**Lattice parameter c and maximum zone-centre phonon frequency without LO shift computed for crystals of the WC type**

For 10 crystals of the WC type we compute the lattice parameter c and maximum zone-centre phonon frequency without LO shift with CHGNet 0.3.0, using the chgnet package, and collect the results in the table below.

| crystal | c (Å) | max. phonon at Γ, no LO shift (cm⁻¹) |
|---|---|---|
| TaN | 2.9217 | 535.68 |
| NbN | 2.8935 | 513.96 |
| WC | 2.8636 | 415.23 |
| VN | 2.6341 | 339.19 |
| WN | 2.9304 | 293.03 |
| LiMg | 4.9420 | 275.03 |
| MoP | 3.2066 | 270.72 |
| WP | 3.2420 | 258.02 |
| ZnIn | 4.2182 | 118.38 |
| InHg | 4.8747 | 32.58 |

Crystals with a higher maximum zone-centre phonon frequency without LO shift mostly have a smaller lattice parameter c. TaN and VN depart from the trend. With a maximum zone-centre phonon frequency without LO shift of 535.68 cm⁻¹, TaN exceeds VN (339.19 cm⁻¹), yet the lattice parameter c of TaN, 2.9217 Å, is larger than that of VN, 2.6341 Å. The maximum zone-centre phonon frequency without LO shift hardly separates LiMg from MoP (275.03 cm⁻¹ against 270.72 cm⁻¹), but the lattice parameter c does: 4.9420 Å for LiMg, 3.2066 Å for MoP. For the 4 crystals that contain nitrogen, the maximum zone-centre phonon frequency without LO shift averages 420.46 cm⁻¹. The remaining crystals average 228.33 cm⁻¹.